This table collects calculated maximum atomic spin moment, volume per atom and band gap on the k-point mesh for 11 crystals of space group Imm2. The method throughout is PBE+U, and the program is VASP. A gap below 0.1 eV counts as zero.

| crystal | max. spin moment of an atom (μB) | volume per atom (Å³) | gap on the k-point mesh (eV) |
|---|---|---|---|
| MgMn2Co2O8 | 3.2 | 10.56 | 1.3 |
| MgCr4FeO8 | 3.7 | 10.98 | 2.6 |
| ZnFe4NiO8 | 4.3 | 11.09 | 2.2 |
| MnCr4FeO8 | 4.6 | 11.21 | 2.5 |
| MgFe5O8 | 4.3 | 11.25 | 1.7 |
| TaNbFe2O8 | 4.3 | 11.52 | 2.1 |
| EuTiCo11 | 6.7 | 12.71 | 0.0 |
| Fe2Pb4Bi2O13 | 4.1 | 14.83 | 0.0 |
| BaSrCo4O8 | 2.8 | 15.04 | 1.3 |
| Rb2Fe2As2O7 | 4.2 | 20.35 | 2.8 |
| Cs2Mn2Sb2O7 | 3.9 | 23.12 | 0.0 |

Among these crystals the maximum atomic spin moment is largest for EuTiCo11 and smallest for BaSrCo4O8, with values of 6.7 μB and 2.8 μB. No clear connection between the band gap on the k-point mesh and the maximum atomic spin moment can be seen in these data.